### Crystals of space group R3 that contain oxygen: calculated band gap and effective hole mass

The table below collects the band gap and effective hole mass of 15 crystals of space group R3 that contain oxygen, all of which were calculated at the PBEsol level with VASP.

| crystal | band gap (eV) | hole mass (mₑ) |
|---|---|---|
| Sc2Al5InO12 | 4.17 | 2.56 |
| Hf2ZnHgO6 | 1.65 | 1.40 |
| Cd2GeSnO6 | 0.83 | 1.98 |
| Lu3Al4InO12 | 3.23 | 1.95 |
| Mg2TaMoO6 | 0.59 | 1.53 |
| GaInSn2O6 | 0.84 | 1.86 |
| LaLu2AlO6 | 3.85 | 2.52 |
| Sc3Al4GaO12 | 4.59 | 1.06 |
| VBe2BO6 | 2.96 | 1.79 |
| LiHfTiBiO6 | 2.63 | 2.17 |
| YScBi2O6 | 2.44 | 0.72 |
| TiMnNi2O6 | 0.75 | 1.43 |
| Al3In3WO12 | 2.79 | 6.09 |
| La2ScInO6 | 4.08 | 1.63 |
| LaLuScAlO6 | 3.78 | 1.35 |

No consistent connection between the band gap and the effective hole mass emerges from these data. The largest effective hole mass in the set belongs to Al3In3WO12 (6.09 mₑ), and the smallest to YScBi2O6 (0.72 mₑ). For the 5 crystals that contain indium, the mean effective hole mass comes to 2.82 mₑ, and for the remaining crystals to 1.59 mₑ.

It is well known that PBEsol tends to give band gaps smaller than those measured.